**Calculated longitudinal speed of sound, transverse speed of sound, estimated Vickers hardness and elastic constant C12 of crystals of two elements**

This table holds the longitudinal speed of sound, transverse speed of sound, estimated Vickers hardness and elastic constant C12 of 6 crystals of two elements. All values were computed in VASP at the rev-vdW-DF2 level.

| crystal | longitudinal speed of sound (km/s) | transverse speed of sound (km/s) | estimated Vickers hardness (GPa) | C12 (GPa) |
|---|---|---|---|---|
| AlSb (wurtzite) | 4.61 | 2.59 | 4.18 | 35.40 |
| InN (wurtzite) | 5.38 | 2.76 | 7.77 | 99.79 |
| AlN (wurtzite) | 10.59 | 6.16 | 18.51 | 131.91 |
| BAs (zinc blende) | 7.64 | 4.92 | 18.75 | 67.82 |
| BP (zinc blende) | 11.33 | 7.40 | 24.54 | 75.84 |
| BN (zinc blende) | 16.02 | 10.53 | 58.28 | 175.17 |

The elastic constant C12 ranges from 35.40 GPa for AlSb up to 175.17 GPa for BN. In most cases a crystal whose transverse speed of sound is higher than another's also has an elastic constant C12 that is higher. One case against the tendency: BAs has a transverse speed of sound of 4.92 km/s and InN one of 2.76 km/s, but the elastic constant C12 of BAs (67.82 GPa) is lower than that of InN (99.79 GPa). Split by whether they contain nitrogen, the crystals give mean elastic constants C12 of 135.62 GPa (the 3 that do) and 59.69 GPa (the rest). For BN 175.17 GPa, BP 75.84 GPa, BAs 67.82 GPa, where one element moves down its group, the elastic constant C12 goes down at each step.